### Calculated bulk modulus and band gap of crystals of three elements

For 7 crystals of three elements, the bulk modulus and band gap were calculated with r2SCAN+D3(BJ) using GPAW, and the results are collected in the table below.

```
crystal   structure  bulk modulus (GPa)  band gap (eV)
AlGa2P3       I-4m2                  93            1.9
Zn4TeS3        P3m1                  71            0.8
Na4HF3        Pm-3m                  48            6.1
HfPtS4         P3m1                  45            1.0
HgCdTe2        P3m1                  42            0.3
Ga4TeSe3         Pm                  30            1.1
Hg2SeS       P2_1/m                  23            1.5
```

The band gap ranges from 0.3 eV for HgCdTe2 to 6.1 eV for Na4HF3. Within this set, knowing the bulk modulus of a crystal says little about its band gap. The 3 crystals that contain tellurium have a mean band gap of 0.7 eV, compared with 2.6 eV for the rest.